**Computed effective electron mass, band gap and mean nearest-neighbour distance of crystals that contain sulfur**

We calculated the effective electron mass, band gap and mean nearest-neighbour distance of 14 crystals that contain sulfur with LDA. The calculations were run in GPAW 26.7.0, and the results are collected in the table below.

```
crystal	electron mass (mₑ)	band gap (eV)	mean nearest-neighbour distance (Å)
Ga2In2Se3S (P3m1)	0.10	0.5	2.5003
RbNa5S6 (Amm2)	0.34	0.6	2.4869
ZrHfSn2S8 (P3m1)	0.55	0.8	2.5361
Zn4TeSe2S (Pmm2)	0.10	1.0	2.3722
Al3Ga5S8 (P3m1)	0.60	1.0	2.3151
Al2SeS (P6_3mc)	0.47	1.1	2.3652
Al3CuAs2S2 (P-4m2)	0.21	1.2	2.3317
Cu2S (Pn-3m)	0.19	1.3	2.0878
Li2ZnSnS4 (I-42m)	0.24	1.7	2.3289
Li2CdSnS4 (I-42m)	0.23	1.8	2.3864
SiGeS4 (I-4)	0.62	2.0	2.1431
Zn3BeSeS3 (P3m1)	0.19	2.4	2.2267
ZnAlBS4 (I-4)	0.69	2.8	2.0160
BeS (wurtzite)	0.41	3.3	2.0796
```

The band gap and the mean nearest-neighbour distance tend to run in opposite directions here. Where the band gap is larger, the mean nearest-neighbour distance is mostly smaller. Li2CdSnS4 and Al3Ga5S8 show an exception. The band gap is larger for Li2CdSnS4 (1.8 eV, against 1.0 eV for Al3Ga5S8), yet the mean nearest-neighbour distance of Li2CdSnS4 is larger: 2.3864 Å against 2.3151 Å. Among these crystals the mean nearest-neighbour distance is largest for ZrHfSn2S8 and smallest for ZnAlBS4, with values of 2.5361 Å and 2.0160 Å.

Calculations of this kind do not show whether all of these crystals can be made. Some of them exist only on paper.